Maximum gap near the Fermi level and distance to the site's neighbours of antimony-doped crystals

Calculated with PBE+D3(BJ) in VASP 6.6.1, the maximum gap near the Fermi level and distance to the site's neighbours of 12 antimony-doped crystals are summarized in the following table.

```
crystal     crystal structure                      defect  max. gap near the Fermi level (eV)  mean distance to neighbours (Å)
Bi2TeSe2                 R-3m  Sb-doped, cell of 35 atoms                                 0.6                            3.164
WMoTeS3                  P3m1  Sb-doped, cell of 24 atoms                                 0.3                            2.811
ZrSe2               CdI2 type  Sb-doped, cell of 27 atoms                                 0.2                            2.789
MoTeSe                  P-6m2  Sb-doped, cell of 24 atoms                                 0.3                            2.775
MoSeS                   P-3m1  Sb-doped, cell of 24 atoms                                 0.4                            2.761
Mo4Se7S                  P3m1  Sb-doped, cell of 36 atoms                                 0.5                            2.754
WMoSe4                  P-3m1  Sb-doped, cell of 36 atoms                                 0.6                            2.744
WSeS                    P-6m2  Sb-doped, cell of 24 atoms                                 0.7                            2.732
Al2SeS                  P-6m2  Sb-doped, cell of 32 atoms                                 0.4                            2.682
Ga3InSe2S2               P3m1  Sb-doped, cell of 32 atoms                                 0.3                            2.619
SiS2                     Ibam  Sb-doped, cell of 36 atoms                                 1.0                            2.566
WMoS4                   P-3m1  Sb-doped, cell of 48 atoms                                 0.3                            2.522
```

The maximum gap near the Fermi level and the distance to the site's neighbours do not appear to be related in any systematic way here. The distance to the site's neighbours ranges from 2.522 Å for Sb-doped WMoS4 to 3.164 Å for Sb-doped Bi2TeSe2. Separating the 3 crystals that contain tellurium from the rest gives mean distances to the site's neighbours of 2.917 Å and 2.685 Å, respectively.